We calculated the volume per atom and density of 8 crystals of space group P4/mmm with PBE+D4 in VASP, and the table summarizes the results. The mean atomic mass is included for reference. It is fixed by the formula, not computed.

| crystal | mean atomic mass (u) | volume per atom (Å³) | density (g/cm³) |
|---|---|---|---|
| Mg3ZnO4 | 25.3 | 9.539 | 4.40 |
| InCu2Ag | 87.4 | 15.229 | 9.54 |
| InCuAgAu | 120.8 | 16.718 | 12.00 |
| GaCuTeSe | 85.0 | 20.007 | 7.05 |
| GaAuTeSe | 118.3 | 22.009 | 8.93 |
| GaAgTeSe | 96.0 | 22.154 | 7.20 |
| CuCl2 | 44.8 | 25.031 | 2.97 |
| Ba2TeSe | 120.3 | 39.317 | 5.08 |

The density and the mean atomic mass tend to go together in this table: a higher density usually comes with a higher mean atomic mass. Compare InCu2Ag with Ba2TeSe. Although InCu2Ag has the higher density (9.54 g/cm³ versus 5.08 g/cm³), its mean atomic mass of 87.4 u is lower than the 120.3 u of Ba2TeSe. Ba2TeSe has the heavier atoms, yet it is the less dense of the two. This is because its volume per atom is larger, 39.317 Å³ compared with 15.229 Å³ for InCu2Ag, which more than offsets the higher mass. Looking at the density column, the largest value is 12.00 g/cm³ for InCuAgAu and the smallest is 2.97 g/cm³ for CuCl2. The series GaCuTeSe 7.05 g/cm³, GaAgTeSe 7.20 g/cm³, GaAuTeSe 8.93 g/cm³ replaces one element by the next one down its group each time. The density goes up at each step.